Covered here: 10 crystals of space group C2/m, each with its formation energy and effective electron mass as calculated by PBEsol in GPAW.

```
crystal,formation energy (eV/atom),electron mass (mₑ)
BaSrCd4P4,-0.609,0.1
GeSn3O8,-1.740,0.2
Cs2SnSe3,-0.924,0.3
RbK5Br6,-1.864,0.4
Al2O3,-3.022,0.4
Na3Li3CdBr8,-1.532,0.4
Cu2Ag3Cl5,-0.404,0.4
Y2Si2O7,-3.275,0.5
AlIn2Cu3O6,-1.417,0.5
KNa2N9,-0.173,1.2
```

Here, formation energy and effective electron mass show no consistent connection. Among all entries, KNa2N9 shows the highest formation energy (-0.173 eV/atom) and Y2Si2O7 the lowest (-3.275 eV/atom).